**Calculated mean nearest-neighbour distance and energy above the bulk of sheets that contain selenium**

The following table gathers calculated mean nearest-neighbour distance and energy above the bulk for 8 sheets that contain selenium. The calculations were performed in the unnamed code at the PBE+D3(BJ) level.

```
crystal             form  mean nearest-neighbour distance (Å)  energy above the bulk (J/m²)
In4TeSeS2       3 layers                                2.596                         0.290
GaIn2Se3        2 layers                                2.529                         0.313
PtSnSe4     single layer                                2.559                         0.435
BiSb3Te5Se      3 layers                                2.971                         0.450
HfTaSe3S    single layer                                2.551                         0.518
TaSeS           2 layers                                2.502                         0.556
Pt2TeSe3    single layer                                2.563                         0.810
PtTeSe      single layer                                2.597                         0.814
```

One looks in vain here for a systematic link between the mean nearest-neighbour distance and the energy above the bulk. With mean nearest-neighbour distances of 2.559 Å and 2.563 Å, PtSnSe4 and Pt2TeSe3 are hardly distinguishable in this respect, yet the energy above the bulk is 0.435 J/m² for the one and 0.810 J/m² for the other.